**Computed longitudinal speed of sound and elastic constant C44 for a set of crystals that contain oxygen**

The following table reports the longitudinal speed of sound and elastic constant C44 of 11 crystals that contain oxygen. All values were computed at the r2SCAN+D3(BJ) level with the unnamed code.

| crystal | structure | longitudinal speed of sound (km/s) | C44 (GPa) |
|---|---|---|---|
| Mg2TiSiO6 | R3 | 9.42 | 98.85 |
| MgGeO3 | R-3 | 8.24 | 95.73 |
| MgSnO3 | R-3 | 7.02 | 79.71 |
| Y2O3 | Ia-3 | 6.89 | 75.16 |
| La2ReO5 | P4/n | 5.24 | 59.75 |
| Sr3LiTaO6 | R-3c | 5.48 | 46.56 |
| Sr3LiSbO6 | R-3c | 5.76 | 46.19 |
| NaNbO3 | R-3 | 5.93 | 33.77 |
| NaTaO3 | R-3 | 4.86 | 32.60 |
| AlInCu2O4 | P-3m1 | 6.23 | 26.17 |
| ScGaAu2O4 | P-3m1 | 4.99 | 21.98 |

The highest longitudinal speed of sound in the table is that of Mg2TiSiO6, at 9.42 km/s, whereas NaTaO3, at 4.86 km/s, has the lowest. There is a tendency for the elastic constant C44 to increase along with the longitudinal speed of sound: crystals with a higher longitudinal speed of sound mostly have a higher elastic constant C44. An exception is AlInCu2O4: its longitudinal speed of sound (6.23 km/s) is higher than that of La2ReO5 (5.24 km/s), yet its elastic constant C44 (26.17 GPa) is lower than that of La2ReO5 (59.75 GPa). The mean longitudinal speed of sound is 8.23 km/s for the 3 crystals that contain magnesium and 5.67 km/s for the rest of the set.